Computed maximum atomic spin moment, formation energy and volume per atom for crystals that contain lanthanum

The table lists the maximum atomic spin moment, formation energy and volume per atom of 12 crystals that contain lanthanum, all calculated with PBE in VASP.

| crystal | structure | max. spin moment of an atom (μB) | formation energy (eV/atom) | volume per atom (Å³) |
|---|---|---|---|---|
| BaLa2V5 | P6_3/mmc | 1.5 | 0.557 | 24.6 |
| LaMg4Fe | P-62m | 2.5 | 0.056 | 23.3 |
| La5V2Ru3 | I2_13 | 1.6 | -0.055 | 25.0 |
| La2TiCrCo15 | R3m | 1.8 | -0.055 | 13.3 |
| LaCo4Sb12 | Im-3 | 0.0 | -0.265 | 23.0 |
| La5Mn4Al15Au | I4mm | 3.3 | -0.333 | 20.8 |
| LaYNi8B2 | P6/mmm | 0.0 | -0.472 | 12.7 |
| La2Ga7Co | P-4m2 | 0.8 | -0.475 | 19.8 |
| La5Ga15Co4Hg | I4mm | 0.0 | -0.494 | 19.8 |
| La3NiIr8 | P6_3/mmc | 0.0 | -0.562 | 18.4 |
| LaNiPdGe2 | P4/nmm | 0.0 | -0.750 | 18.7 |
| La2Ni4Ge3P | P4mm | 0.0 | -0.777 | 17.0 |

The formation energy ranges from -0.777 eV/atom for La2Ni4Ge3P to 0.557 eV/atom for BaLa2V5. Where the maximum atomic spin moment is larger, the formation energy is usually higher too. Compare La5Mn4Al15Au and BaLa2V5. Although the maximum atomic spin moment of La5Mn4Al15Au is larger (3.3 μB against 1.5 μB), its formation energy (-0.333 eV/atom) is lower than the 0.557 eV/atom of BaLa2V5. Of the entries, 4 contain nickel, and their mean formation energy is -0.640 eV/atom, compared with -0.133 eV/atom for the remaining crystals.